# Fermi velocity, lattice parameter c, density of states near the Fermi level and formation energy across a set of crystals of the NiAs type

Calculated with rSCAN in VASP 6.6.1, the Fermi velocity, lattice parameter c, density of states near the Fermi level and formation energy of 7 crystals of the NiAs type are collected in the table below.

| crystal | mean Fermi velocity (×10⁵ m/s) | c (Å) | DOS within 0.2 eV of the Fermi level (states/eV per atom) | formation energy (eV/atom) |
|---|---|---|---|---|
| NiSe | 4.1 | 5.24 | 0.63 | -0.268 |
| ZrC | 4.4 | 5.82 | 0.25 | -0.501 |
| NiTe | 4.9 | 5.29 | 0.61 | -0.161 |
| PdTe | 5.8 | 5.73 | 0.52 | -0.347 |
| NiSb | 6.7 | 5.13 | 0.45 | -0.260 |
| GaAs | 7.7 | 6.27 | 0.40 | -0.004 |
| SiGe | 11.6 | 5.80 | 0.34 | 0.477 |

Of all entries, SiGe shows the highest formation energy and ZrC the lowest, with 0.477 eV/atom and -0.501 eV/atom respectively. The formation energy and the Fermi velocity tend to rise together: crystals with a higher formation energy mostly show a higher Fermi velocity. The tendency does not hold for NiSe and ZrC. Of the two, NiSe has the higher formation energy (-0.268 eV/atom against -0.501 eV/atom), while its Fermi velocity is lower: 4.1 ×10⁵ m/s against 4.4 ×10⁵ m/s.